Table of change in volume per atom and distance to the site's neighbours for point defects in crystals that contain sulfur

We consider 6 point defects in crystals that contain sulfur. For each of them, change in volume per atom and distance to the site's neighbours were calculated with HSE06+D3, using VASP.

| crystal | crystal structure | defect | change in volume (%) | mean distance to neighbours (Å) |
|---|---|---|---|---|
| Bi2S2O | P4/nmm | 5% Sb | −0.19 | 2.156 |
| GaS | R-3m | 25% Al | −0.16 | 2.355 |
| SiS2 | CdI2 type | 2.08% Se | 0.50 | 2.409 |
| HgS | P3_221 | 8.33% Cd | −2.69 | 2.493 |
| SnS2 | P6_3mc | 12.5% Se | −0.90 | 2.522 |
| Sb2S3 | Pnma | Se-doped, cell of 40 atoms | 0.77 | 2.649 |

The largest change in volume per atom in the table belongs to Se-doped Sb2S3, at 0.77 %. The smallest belongs to HgS with 8.33% Cd, at −2.69 %. Plotting the distance to the site's neighbours against the change in volume per atom would give a scattered picture. In this table the two show no clear connection.